For 17 crystals of two elements, elastic constant C11, elastic constant C12, elastic constant C13 and shear modulus were calculated with PET-OMat-S+D3(BJ) using UPET and are tabulated below.

```
crystal,C11 (GPa),C12 (GPa),C13 (GPa),shear modulus (GPa)
AlF3 (R-3c),106.8,-43.4,30.3,62
WS2 (P6_3/mmc),230.6,46.2,12.9,39
MoSe2 (P6_3/mmc),171.3,47.5,16.3,34
InP (R-3m),98.3,39.3,30.2,30
ZrSe2 (CdI2 type),111.7,23.6,14.3,29
Mg3As2 (P-3m1),104.1,46.8,36.4,28
ZrS2 (CdI2 type),126.8,28.8,11.4,28
CdP2 (I4_122),53.2,40.6,40.0,24
Sb2Se3 (R-3m),80.5,27.7,28.3,20
Bi3Sb5 (R3m),72.7,24.9,26.4,19
TaF5 (I4/m),18.4,7.3,3.8,18
GaSe (P6_3mc),90.8,26.3,9.6,18
AlSe (P6_3mc),89.0,25.6,8.6,18
NbF5 (I4/m),15.2,7.3,2.9,15
VI2 (CdI2 type),66.1,15.6,10.2,15
Mg3Bi2 (P-3m1),64.1,44.2,28.3,15
InTe (P6_3/mmc),48.8,18.5,12.1,13
```

Crystals with a higher shear modulus mostly have a higher elastic constant C11. The trend does not hold for CdP2 and GaSe. CdP2 has the higher shear modulus, 24 GPa against 18 GPa, but its elastic constant C11 is lower, 53.2 GPa against 90.8 GPa. The highest elastic constant C11 belongs to WS2, at 230.6 GPa. The lowest elastic constant C11 belongs to NbF5, at 15.2 GPa.